I calculated the density, formation energy and mean nearest-neighbour distance of 10 crystals that contain lithium with PBE in Quantum ESPRESSO 7.5, and the table below lists the results.

```
crystal,density (g/cm³),formation energy (eV/atom),mean nearest-neighbour distance (Å)
LiTi2SbO6 (R3),4.504,-2.4118,1.920
Li8SiGeO8 (Amm2),2.758,-2.1670,1.821
Li2Pd4BiAsO8 (P4mm),6.669,-0.9942,2.000
LiS (P-62m),1.906,-0.9210,2.373
LiAgO (P6_3/mmc),6.190,-0.7600,2.141
LiAuSe2 (C2/c),6.928,-0.4219,2.541
NaLi3H4 (Pmmm),1.026,-0.3257,2.056
LiP5 (Pna2_1),2.310,-0.2235,2.263
Li7Mg (Im-3m),0.748,-0.0202,2.973
LiIn2Ge (F-43m),5.653,-0.0103,3.090
```

LiIn2Ge has the largest mean nearest-neighbour distance in the table (3.090 Å), and Li8SiGeO8 has the smallest mean nearest-neighbour distance (1.821 Å). The mean nearest-neighbour distance and the formation energy tend to rise together in this table, although a few rows break the pattern. One exception is LiS: its mean nearest-neighbour distance is larger than that of NaLi3H4 (2.373 Å against 2.056 Å), yet its formation energy is lower (-0.9210 eV/atom against -0.3257 eV/atom). There is one more case of this kind. Although the mean nearest-neighbour distance of LiAuSe2 (2.541 Å) is larger than that of LiP5 (2.263 Å), the formation energy of LiAuSe2 is lower, -0.4219 eV/atom compared with -0.2235 eV/atom for LiP5.